**Notes on defect formation energy and gap between filled and empty levels of point defects in crystals that contain silicon**

Below are the defect formation energy and gap between filled and empty levels for 7 point defects in crystals that contain silicon. All values are my own calculations, done with PBE in VASP.

| crystal | crystal structure | defect | defect formation energy (eV) | gap between filled and empty levels (eV) |
|---|---|---|---|---|
| ZrSiO4 | I4_1/a | Si-on-Zr antisite, cell of 24 atoms | 6.18 | 3.051 |
| SiGe | I-4m2 | Ge vacancy (next to 4 Si), cell of 29 atoms | 3.60 | 0.000 |
| Si4Ge | Cm | Ge interstitial, cell of 31 atoms | 3.31 | 0.000 |
| Si | R-3 | Si interstitial, cell of 33 atoms | 2.62 | 0.000 |
| Si3N4 | P6_3/m | Li interstitial, cell of 29 atoms | 2.22 | 0.000 |
| Si3Ge5 | Cm | Si vacancy (site 1 of 6), cell of 31 atoms | 2.04 | 0.000 |
| Si5Ge2 | R-3m | Ge-on-Si antisite (site 2 of 5), cell of 42 atoms | -0.05 | 0.565 |

Of all entries, the Si-on-Zr antisite in ZrSiO4 comes out with the highest defect formation energy (6.18 eV). The lowest defect formation energy is that of the Ge-on-Si antisite in Si5Ge2, at -0.05 eV. Set side by side, the defect formation energies and gaps between filled and empty levels of these crystals show no clear pattern.